**Table of surface energy, work function and mean nearest-neighbour distance for films with (001) faces**

We calculate the surface energy, work function and mean nearest-neighbour distance of 12 films with (001) faces with PBEsol in GPAW 26.7.0, and the table below gives the results.

```
crystal	crystal structure	film	surface energy (J/m²)	work function (eV)	mean nearest-neighbour distance (Å)
Ta(001)	bcc	8.2 Å	2.77	3.88	2.75
ZrTiSiGe(001)	P2_1/m	13.6 Å	2.68	2.89	2.55
Ni2Cu3(001)	C2/m	10.6 Å	2.59	4.82	2.42
Ta3Si2Ge4(001)	C2	6.7 Å	2.29	4.34	2.62
CoNiSiGe(001)	P2_1	9.0 Å	1.71	4.70	2.28
PdP2(001)	C2/c	5.0 Å	1.53	5.08	2.24
NbGe2(001)	I4/mmm	8.5 Å	1.42	4.18	2.63
MnGa(001)	P2_13	4.7 Å	1.42	4.58	2.45
CoIrGe2(001)	P2_1	14.4 Å	1.39	4.72	2.40
CoPdSiGe(001)	P2_1	4.7 Å	1.28	4.72	2.29
CoF2(001)	rutile	6.4 Å	0.74	4.90	1.92
AgAu2Sn(001)	Cmcm	9.8 Å	0.66	4.67	2.89
```

The work function tends to fall as the mean nearest-neighbour distance rises: where the mean nearest-neighbour distance is larger, the work function is mostly smaller. AgAu2Sn(001) and ZrTiSiGe(001) go against this tendency: AgAu2Sn(001) has the larger mean nearest-neighbour distance (2.89 Å against 2.55 Å), yet its work function is larger, 4.67 eV against 2.89 eV.

Likewise, Ni2Cu3(001) shows the larger mean nearest-neighbour distance (2.42 Å, compared with 2.28 Å for CoNiSiGe(001)), while its work function is larger: 4.82 eV against 4.70 eV for CoNiSiGe(001). The mean nearest-neighbour distance is largest for AgAu2Sn(001), at 2.89 Å, and smallest for CoF2(001), at 1.92 Å.